**Computed minimum direct gap, ionisation energy and electron affinity of selected films that contain lead**

PySCF calculations at the LDA level gave the minimum direct gap, ionisation energy and electron affinity of 8 films that contain lead shown in the table. The calculations used crystal structures relaxed with PBE.

```
crystal,crystal structure,film,minimum direct gap (eV),ionisation energy (eV),electron affinity (eV)
GeSn2Pb(11-20),P3m1,4.6 Å,0.252,4.76,4.511
SnPbSeS(11-20),R3m,6.4 Å,0.876,4.80,4.354
Pb3Te2Se(10-10),P-3m1,11.8 Å,0.486,4.83,4.429
Pb4SeS3(10-10),R-3m,6.2 Å,0.424,4.95,4.575
Pb2TeS(11-20),R-3m,8.9 Å,1.206,5.02,3.915
PbTe(001),rock salt,19.7 Å,0.982,5.03,4.057
SnPb2Se2S(11-20),P3m1,4.3 Å,1.430,5.04,3.776
CsPbBr3(100),I4/mcm,8.3 Å,2.499,6.50,4.001
```

A larger electron affinity usually goes together with a smaller minimum direct gap in this table. Pb4SeS3(10-10) has a larger electron affinity than GeSn2Pb(11-20) (4.575 eV against 4.511 eV), but its minimum direct gap is larger (0.424 eV against 0.252 eV). With 2.499 eV, CsPbBr3(100) has the largest minimum direct gap in the table, while GeSn2Pb(11-20) has the smallest, 0.252 eV.